### Data memo: density, formation energy and mean nearest-neighbour distance of crystals of four elements

For each of 7 crystals of four elements, the density, formation energy and mean nearest-neighbour distance were calculated with MACE-MPA-0 using MACE and are given in the table below.

\begin{tabular}{lrrr}
\hline
crystal & density (g/cm³) & formation energy (eV/atom) & mean nearest-neighbour distance (Å) \\
\hline
TiTa3Zn2Si2 (Fmm2) & 10.583 & -0.1998 & 2.74 \\
NbIr2MoSi2 (Pmn2\_1) & 12.024 & -0.7013 & 2.46 \\
CaZnSO (Pmm2) & 3.636 & -1.5902 & 2.29 \\
Ba2HfTiO6 (Fm-3m) & 7.101 & -3.3716 & 2.20 \\
HfNbV2N4 (P4/mmm) & 8.675 & -1.1732 & 2.11 \\
KLiTa2O6 (R32) & 6.748 & -2.7769 & 2.10 \\
Sc2TaNbO8 (Cm) & 5.184 & -3.1533 & 1.97 \\
\hline
\end{tabular}

Crystals with a larger mean nearest-neighbour distance mostly have a higher formation energy as well. One exception is Ba2HfTiO6 against KLiTa2O6: Ba2HfTiO6 has the larger mean nearest-neighbour distance (2.20 Å against 2.10 Å), yet its formation energy is lower (−3.3716 eV/atom against −2.7769 eV/atom). The extremes of mean nearest-neighbour distance are 2.74 Å for TiTa3Zn2Si2 and 1.97 Å for Sc2TaNbO8.